Comparing carbon vacancies by density of states near the Fermi level and outward shift of the neighbours

Here are 6 carbon vacancies, each with its density of states near the Fermi level and outward shift of the neighbours as calculated using PBEsol in Quantum ESPRESSO.

| crystal | crystal structure | defect | DOS within 0.4 eV of the Fermi level (states/eV per atom) | mean outward shift of neighbours (Å) |
|---|---|---|---|---|
| V2C | CdI2 type | C vacancy, cell of 26 atoms | 0.7 | 0.064 |
| Zr3CN | R3c | C vacancy, cell of 29 atoms | 0.6 | 0.047 |
| Zr2SeC | R-3m | C vacancy, cell of 27 atoms | 0.5 | 0.061 |
| Zr2HfCN2 | P3m1 | C vacancy, cell of 23 atoms | 0.3 | 0.060 |
| Si5Ge3C2 | R3m | C vacancy (site 2 of 2), cell of 29 atoms | 0.2 | -0.212 |
| ZrHfAl4C5 | R3m | C vacancy (site 1 of 5), cell of 32 atoms | 0.2 | 0.135 |

In this table, the outward shift of the neighbours does not rise or fall in any consistent way with the density of states near the Fermi level.